For 6 crystals that contain germanium we calculated the maximum atomic spin moment, degree of spin polarisation near the Fermi level and density of states near the Fermi level with vdW-DF-cx, using SIESTA, and the results are collected in the table below. The crystal structures had been relaxed beforehand with PBEsol. The mean atomic mass is not a result of the calculations but follows directly from the formula.

| crystal | max. spin moment of an atom (μB) | degree of spin polarisation (%) | DOS within 0.2 eV of the Fermi level (states/eV per atom) | mean atomic mass (u) |
|---|---|---|---|---|
| Mn2CoGe (F-43m) | 2.5 | 96.1 | 0.8 | 60 |
| HfMnGe (P-62m) | 2.2 | 22.8 | 0.9 | 102 |
| CrFeGe (P6_3/mmc) | 2.1 | 22.0 | 0.8 | 60 |
| Co2MoGe (Heusler) | 0.7 | 35.1 | 1.8 | 72 |
| CoRuSiGe (Pmn2_1) | 0.4 | 10.3 | 0.6 | 65 |
| ZnCo2Ge (Heusler) | 0.1 | 11.8 | 0.7 | 64 |

The density of states near the Fermi level tends to follow the degree of spin polarisation near the Fermi level, being higher for most crystals whose degree of spin polarisation near the Fermi level is higher. Mn2CoGe and HfMnGe go against this tendency: with a degree of spin polarisation near the Fermi level of 96.1 %, Mn2CoGe exceeds HfMnGe (22.8 %) in this respect, yet its density of states near the Fermi level, 0.8 states/eV per atom, is lower than that of HfMnGe, 0.9 states/eV per atom. Co2MoGe stands out with the highest density of states near the Fermi level, 1.8 states/eV per atom, whereas the lowest value, 0.6 states/eV per atom, is found for CoRuSiGe.